For 9 films with (010) faces, we calculated surface energy, density of states near the Fermi level and work function with r2SCAN, using the unnamed code. The results are given in the following table.

| crystal | crystal structure | film | surface energy (J/m²) | DOS within 0.2 eV of the Fermi level (states/eV per atom) | work function (eV) |
|---|---|---|---|---|---|
| TaNb(010) | Cmmm | 18.5 Å | 2.39 | 1.29 | 4.7 |
| TiMo(010) | Cmmm | 21.0 Å | 2.34 | 1.11 | 4.7 |
| Ta3WMo2(010) | Amm2 | 8.0 Å | 3.47 | 0.94 | 3.9 |
| TiAl5Ru6(010) | Cmmm | 6.3 Å | 2.41 | 0.82 | 4.7 |
| TaWMo2(010) | Cmm2 | 11.4 Å | 3.04 | 0.66 | 4.7 |
| CuSn4(010) | Ccce | 6.0 Å | 0.37 | 0.49 | 3.9 |
| PtGe(010) | Pnma | 9.2 Å | 1.30 | 0.42 | 5.0 |
| TiSi(010) | Cmmm | 4.1 Å | 1.08 | 0.40 | 3.6 |
| PdSe2(010) | Pa-3 | 9.5 Å | 0.26 | 0.35 | 5.0 |

The density of states near the Fermi level and the surface energy tend to rise together: a higher density of states near the Fermi level usually comes with a higher surface energy. Not every pair follows the rule. For TiMo(010) the density of states near the Fermi level is 1.11 states/eV per atom and for TaWMo2(010) it is 0.66 states/eV per atom, yet the surface energy of TiMo(010) (2.34 J/m²) is lower than that of TaWMo2(010) (3.04 J/m²).

A further exception appears for TaNb(010) and Ta3WMo2(010). Here TaNb(010) has a higher density of states near the Fermi level, 1.29 states/eV per atom compared with 0.94 states/eV per atom, but a surface energy that is lower, 2.39 J/m² compared with 3.47 J/m². Among these crystals, Ta3WMo2(010) has the highest surface energy (3.47 J/m²), while PdSe2(010) has the lowest (0.26 J/m²). Crystals that contain tantalum, of which there are 3, show a mean surface energy of 2.97 J/m², while the other crystals average 1.29 J/m².